**The band gaps of crystals of space group P3m1**

We calculated the band gaps of 8 crystals of space group P3m1. The method was MGGAC, and the program was VASP. The results fill the table below. The crystal structures were relaxed beforehand with a different method, PBEsol. One column needs no calculation. The mean atomic mass comes straight from the formula.

```
crystal,mean atomic mass (u),band gap (eV)
TiW3N4,81.93,0.00
VW3N4,82.31,0.00
RuW3N4,88.58,0.00
W3MoN4,87.94,0.00
InBN2,38.41,1.22
ScBN2,20.95,2.41
GaBN2,27.14,4.08
AlBN2,16.45,5.11
```

Sort the crystals by mean atomic mass, and the band gap mostly falls as you go. GaBN2 and ScBN2 go against the trend. The mean atomic mass is 27.14 u for GaBN2 and 20.95 u for ScBN2. But the band gap is 4.08 eV for GaBN2 and 2.41 eV for ScBN2, so it is larger for GaBN2. The series AlBN2 5.11 eV, GaBN2 4.08 eV, InBN2 1.22 eV swaps one element for the next one down its group. The band gap decreases at each step.